For 7 crystals of space group I4/mmm that contain hydrogen, we collect here the band gap and lattice parameter a as obtained from LAK calculations carried out in VASP 6.6.1. The mean atomic mass is not a result of the calculations but follows directly from the chemical formula.

| crystal | band gap (eV) | a (Å) | mean atomic mass (u) |
|---|---|---|---|
| K2ZnH4 | 2.0 | 3.925 | 21 |
| TiH2 | 0.0 | 3.226 | 17 |
| K2CaH4 | 4.0 | 4.401 | 17 |
| K2MgH4 | 4.2 | 3.998 | 15 |
| ZrH2 | 0.0 | 3.556 | 31 |
| K2CdH4 | 1.9 | 4.150 | 28 |
| HfH2 | 0.0 | 3.492 | 60 |

If we separate the 4 crystals that contain potassium from the rest, their mean band gap is 3.0 eV, against 0.0 eV for the others. Crystals with a larger band gap tend to have a larger lattice parameter a as well. Not every pair follows this pattern. Although K2ZnH4 has a larger band gap than K2CdH4, 2.0 eV versus 1.9 eV, its lattice parameter a of 3.925 Å is smaller than that of K2CdH4, which is 4.150 Å.